The table lists the gap between filled and empty levels and maximum atomic spin moment of 15 arsenic-doped crystals, which I calculated with HSE06 in VASP. All structures come from an earlier relaxation with r2SCAN.

| crystal | crystal structure | defect | gap between filled and empty levels (eV) | max. spin moment of an atom (μB) |
|---|---|---|---|---|
| MnCN2 | R-3m | As-doped, cell of 32 atoms | 2.54 | 4.55 |
| Ni2SiO4 | spinel | As-doped, cell of 56 atoms | 1.47 | 1.72 |
| ZnS | P6_3mc | As-doped, cell of 48 atoms | 0.26 | 0.34 |
| ScIn3S6 | R3 | As-doped, cell of 30 atoms | 0.96 | 0.34 |
| CdAg2SiS4 | Pmn2_1 | As-doped, cell of 32 atoms | 0.95 | 0.31 |
| Mg2ZnCd2S5 | Imm2 | As-doped, cell of 30 atoms | 1.04 | 0.31 |
| PtSn3SeS7 | R3m | As-doped, cell of 48 atoms | 0.87 | 0.30 |
| ZnAg2SiS4 | Pc | As-doped, cell of 32 atoms | 1.09 | 0.29 |
| BeCd3SeS3 | R3m | As-doped, cell of 32 atoms | 0.12 | 0.28 |
| PbTiO3 | P4mm | As-doped, cell of 40 atoms | 1.41 | 0.27 |
| Ga2Ag2TeS3 | C2 | As-doped, cell of 32 atoms | 0.00 | 0.25 |
| MgZnSe2 | P3m1 | As-doped, cell of 36 atoms | 0.43 | 0.24 |
| AlCuO2 | P6_3/mmc | As-doped, cell of 32 atoms | 0.00 | 0.23 |
| CdHgS2 | R3m | As-doped, cell of 28 atoms | 0.24 | 0.17 |
| Si3Ge | P3m1 | As-doped, cell of 36 atoms | 0.00 | 0.03 |

Crystals with a larger maximum atomic spin moment mostly have a larger gap between filled and empty levels as well. One exception is As-doped ZnS: its maximum atomic spin moment is larger than that of As-doped PbTiO3 (0.34 μB against 0.27 μB), yet its gap between filled and empty levels is smaller (0.26 eV against 1.41 eV).